## Table of minimum optical phonon frequency and Young's modulus for crystals of space group P3m1

The table lists 9 crystals of space group P3m1 with their minimum optical phonon frequency and Young's modulus. All values were calculated with PET-OMat-S in UPET.

```
crystal,min. optical phonon at Γ (cm⁻¹),Young's modulus (GPa)
Mg8Te3Se4S,19,36.2
AlSbAsN,80,40.5
ScAlIn2As4,30,50.5
Li18Si3Sn5,28,52.5
Hf3NbFe8,70,159.4
TiWN,146,288.7
Hf3Al2W3C4,47,290.7
Ti2Mo2CN3,108,426.7
TaCr2CN2,168,504.2
```

The Young's modulus mostly rises with the minimum optical phonon frequency. Crystals with a higher minimum optical phonon frequency usually show a higher Young's modulus. AlSbAsN and Li18Si3Sn5 form an exception. The minimum optical phonon frequency of AlSbAsN is 80 cm⁻¹, against 28 cm⁻¹ for Li18Si3Sn5. The Young's modulus of AlSbAsN is 40.5 GPa, which is lower than the 52.5 GPa of Li18Si3Sn5. Among the crystals, 4 contain nitrogen. Their mean minimum optical phonon frequency is 126 cm⁻¹, against 39 cm⁻¹ for the rest. The largest value of the minimum optical phonon frequency is 168 cm⁻¹, for TaCr2CN2. The smallest is 19 cm⁻¹, for Mg8Te3Se4S.